For 7 crystals of space group Pm-3n I calculated the lattice parameter a, density and formation energy with LDA, using SIESTA, and the following table sets out the results. Unlike the other values, the mean atomic mass follows from the chemical formula and not from the calculations.

```json
[
  {"crystal": "Zr3Tl", "a (Å)": 5.5442, "mean atomic mass (u)": 119.5, "density (g/cm³)": 9.32, "formation energy (eV/atom)": -0.212},
  {"crystal": "Zr3Hg", "a (Å)": 5.4636, "mean atomic mass (u)": 118.6, "density (g/cm³)": 9.66, "formation energy (eV/atom)": -0.383},
  {"crystal": "Zr3Au", "a (Å)": 5.4071, "mean atomic mass (u)": 117.7, "density (g/cm³)": 9.89, "formation energy (eV/atom)": -0.415},
  {"crystal": "Zr3Sn", "a (Å)": 5.5317, "mean atomic mass (u)": 98.1, "density (g/cm³)": 7.70, "formation energy (eV/atom)": -0.430},
  {"crystal": "NiMo3", "a (Å)": 4.8043, "mean atomic mass (u)": 86.6, "density (g/cm³)": 10.38, "formation energy (eV/atom)": 0.025},
  {"crystal": "AlMo3", "a (Å)": 4.9034, "mean atomic mass (u)": 78.7, "density (g/cm³)": 8.87, "formation energy (eV/atom)": -0.251},
  {"crystal": "MgZr3", "a (Å)": 5.5467, "mean atomic mass (u)": 74.5, "density (g/cm³)": 5.80, "formation energy (eV/atom)": 0.084}
]
```

- On the whole, crystals with a higher density have a smaller lattice parameter a, though the rule is not strict.
- I would point to Zr3Hg and AlMo3 as a case that goes against this. Although Zr3Hg has the higher density (9.66 g/cm³, compared with 8.87 g/cm³), its lattice parameter a (5.4636 Å) is larger than that of AlMo3 (4.9034 Å).
- If we sort the table by density, MgZr3 comes at one end with 5.80 g/cm³ and NiMo3 at the other with 10.38 g/cm³.

As a rule, LDA underestimates volumes a little, so the densities it gives are a little high.